# Entropy at 298 K, heat capacity at 300 K and density of crystals with the rock-salt structure

Here we look at 12 crystals with the rock-salt structure. For each one, the entropy at 298 K, heat capacity at 300 K and density were calculated with LDA, using VASP.

| crystal | entropy at 298 K (J/(K·mol of atoms)) | isobaric heat capacity at 300 K (J/(K·mol of atoms)) | density (g/cm³) |
|---|---|---|---|
| ScN | 14.2 | 18.7 | 4.491 |
| LiCl | 27.3 | 24.0 | 2.288 |
| ScSe | 33.7 | 24.4 | 5.375 |
| TaC | 20.6 | 18.6 | 14.793 |
| PbSe | 49.1 | 25.3 | 8.586 |
| SrS | 33.1 | 23.9 | 3.842 |
| TiN | 14.1 | 18.3 | 5.641 |
| BaS | 38.7 | 24.3 | 4.486 |
| SrSe | 39.7 | 24.6 | 4.793 |
| ScS | 25.7 | 22.9 | 3.838 |
| AlN | 9.9 | 15.9 | 4.197 |
| SrTe | 44.8 | 24.9 | 5.111 |

The highest density in this table is that of TaC, 14.793 g/cm³, while the lowest is that of LiCl, 2.288 g/cm³. If you compare the entropy at 298 K with the density, you will not find any clear pattern here. Only one element differs along the series SrS 3.842 g/cm³, SrSe 4.793 g/cm³, SrTe 5.111 g/cm³, each time taking the next element down the same group, and each step brings a rise in the density.